Computed elastic constant C13 and estimated Vickers hardness: crystals of space group P3m1

Each row of the table below is one of 10 crystals of space group P3m1. The columns give the elastic constant C13 and estimated Vickers hardness, which we calculated with PET-MAD-S 1.6 in UPET.

```
crystal,C13 (GPa),estimated Vickers hardness (GPa)
Al2GaAs3,32.5,6.03
Ga3P2N,49.7,8.78
Al2GaSb3,26.9,4.02
B3AsPN,66.6,15.49
In4AsP3,34.7,4.34
Al2GaP3,38.1,7.23
Ga2AsP,28.6,6.75
Ga2BP3,44.8,10.22
In4SbAs2P,31.6,3.77
Al2GaP2N,55.4,8.69
```

The estimated Vickers hardness and the elastic constant C13 tended to move together. Crystals whose estimated Vickers hardness was higher mostly had an elastic constant C13 that was higher. The trend breaks for Ga2AsP and In4AsP3. Although the estimated Vickers hardness of Ga2AsP is higher (6.75 GPa, compared with 4.34 GPa for In4AsP3), the elastic constant C13 of Ga2AsP is lower (28.6 GPa, compared with 34.7 GPa). Averaged over the 3 crystals that contain nitrogen, the estimated Vickers hardness was 10.99 GPa. Averaged over the others, it was 6.05 GPa. For the series Al2GaP3 7.23 GPa, Al2GaAs3 6.03 GPa, Al2GaSb3 4.02 GPa, we replaced one element by the next one down its group. The estimated Vickers hardness went down at every step. Calculations like these did not tell us whether all of these crystals can actually be made. Some of them exist only on paper.